Below are calculated values of Fermi velocity, minimum optical phonon frequency, lattice parameter a and maximum zone-centre phonon frequency without LO shift for 17 crystals with the half-Heusler structure that contain silicon. All calculations used PBEsol in GPAW 26.7.0.

| crystal | mean Fermi velocity (×10⁵ m/s) | min. optical phonon at Γ (cm⁻¹) | a (Å) | max. phonon at Γ, no LO shift (cm⁻¹) |
|---|---|---|---|---|
| HfCoSi | 1.72 | 198.90 | 5.737 | 269.40 |
| VFeSi | 2.23 | 244.76 | 5.406 | 344.36 |
| CoWSi | 2.25 | 251.54 | 5.509 | 338.09 |
| VRuSi | 2.26 | 208.68 | 5.667 | 291.14 |
| CoRuSi | 2.36 | 244.96 | 5.445 | 313.57 |
| PtMoSi | 2.45 | 219.77 | 5.867 | 260.06 |
| TaPtSi | 2.71 | 170.09 | 5.951 | 247.12 |
| HfRuSi | 3.04 | 159.91 | 5.983 | 235.73 |
| TiTaSi | 3.17 | 141.84 | 6.088 | 288.30 |
| TiVSi | 3.23 | 180.45 | 5.937 | 323.73 |
| RuMoSi | 3.63 | 230.65 | 5.752 | 316.81 |
| FeSiAs | 3.72 | 229.89 | 5.507 | 287.04 |
| IrMoSi | 3.84 | 245.13 | 5.803 | 297.15 |
| TaNiSi | 3.87 | 240.55 | 5.616 | 310.82 |
| NiSiAs | 5.80 | 186.65 | 5.631 | 233.48 |
| NiSiGe | 7.47 | 228.47 | 5.544 | 276.38 |
| LiPtSi | 8.38 | 260.87 | 5.690 | 434.87 |

Sorting by lattice parameter a shows a tendency: a larger lattice parameter a is usually paired with a lower minimum optical phonon frequency. IrMoSi departs from the tendency relative to NiSiGe: a larger lattice parameter a (5.803 Å against 5.544 Å) with a higher minimum optical phonon frequency (245.13 cm⁻¹ against 228.47 cm⁻¹). The lattice parameter a is largest for TiTaSi, at 6.088 Å, and smallest for VFeSi, at 5.406 Å.